Results for crystals that contain strontium: minimum direct gaps

We calculated the minimum direct gaps of 9 crystals that contain strontium with vdW-DF2, using SIESTA, and collected the results in this table. Before these calculations, all structures had been relaxed with PBEsol. The mean atomic mass is taken from the formula rather than from the calculations.

<table>
<tr><th>crystal</th><th>structure</th><th>minimum direct gap (eV)</th><th>mean atomic mass (u)</th></tr>
<tr><td>Sr2TiPbO6</td><td>I4/m</td><td>1.6</td><td>52.63</td></tr>
<tr><td>SrCaTi2O6</td><td>I-42m</td><td>2.3</td><td>31.94</td></tr>
<tr><td>Sr2ZrTiO6</td><td>I4/m</td><td>2.8</td><td>41.03</td></tr>
<tr><td>Sr2HfTiO6</td><td>I4/m</td><td>2.8</td><td>49.76</td></tr>
<tr><td>BaSrSb4O12</td><td>P2/m</td><td>2.9</td><td>50.22</td></tr>
<tr><td>SrSc2ZrO6</td><td>R32</td><td>3.1</td><td>36.48</td></tr>
<tr><td>SrHf2PbO6</td><td>I-42m</td><td>3.6</td><td>74.78</td></tr>
<tr><td>BaSrZr2O6</td><td>Amm2</td><td>3.6</td><td>50.34</td></tr>
<tr><td>SrCaZr2O6</td><td>Amm2</td><td>4.0</td><td>40.61</td></tr>
</table>

There is no clear connection between the mean atomic mass and the minimum direct gap for these crystals. For the 4 crystals that contain titanium, the mean minimum direct gap comes to 2.4 eV. The remaining crystals average 3.4 eV. The largest minimum direct gap in the table belongs to SrCaZr2O6, at 4.0 eV, and the smallest minimum direct gap belongs to Sr2TiPbO6, at 1.6 eV.